## Crystals of space group R3 that contain selenium: lattice parameter a and density of states near the Fermi level

Calculation setup: PBEsol, code Quantum ESPRESSO 7.5. The table gives lattice parameter a and density of states near the Fermi level for 7 crystals of space group R3 that contain selenium. The mean atomic mass is not a calculated result. It follows directly from the formula.

| crystal | a (Å) | mean atomic mass (u) | DOS within 0.2 eV of the Fermi level (states/eV per atom) |
|---|---|---|---|
| Mg2TiGeSe6 | 6.547 | 64.3 | 0.144 |
| Cr2InCuSe6 | 6.416 | 75.6 | 0.398 |
| Cr2GaCuSe6 | 6.349 | 71.1 | 0.341 |
| ScCr2CuSe6 | 6.145 | 68.6 | 0.440 |
| Mg2HfGeSe6 | 6.655 | 77.4 | 0.131 |
| Mg2GeSnSe6 | 6.685 | 71.4 | 0.103 |
| Cr2AlCuSe6 | 6.240 | 66.8 | 0.554 |

- Of all entries, Mg2GeSnSe6 has the largest lattice parameter a, at 6.685 Å. ScCr2CuSe6 has the smallest, at 6.145 Å.
- There is an inverse tendency between lattice parameter a and density of states near the Fermi level. Where the lattice parameter a is larger, the density of states near the Fermi level is mostly lower.
- The tendency breaks for Cr2InCuSe6 and Cr2GaCuSe6. Although the lattice parameter a of Cr2InCuSe6 (6.416 Å) is larger than that of Cr2GaCuSe6 (6.349 Å), the density of states near the Fermi level of Cr2InCuSe6 (0.398 states/eV per atom) is higher than that of Cr2GaCuSe6 (0.341 states/eV per atom).
- In the series Cr2AlCuSe6 6.240 Å, Cr2GaCuSe6 6.349 Å, Cr2InCuSe6 6.416 Å, only one element changes, down a group, and lattice parameter a increases each time.
- For the 3 entries that contain germanium, the average lattice parameter a comes to 6.629 Å, and for the remainder to 6.287 Å.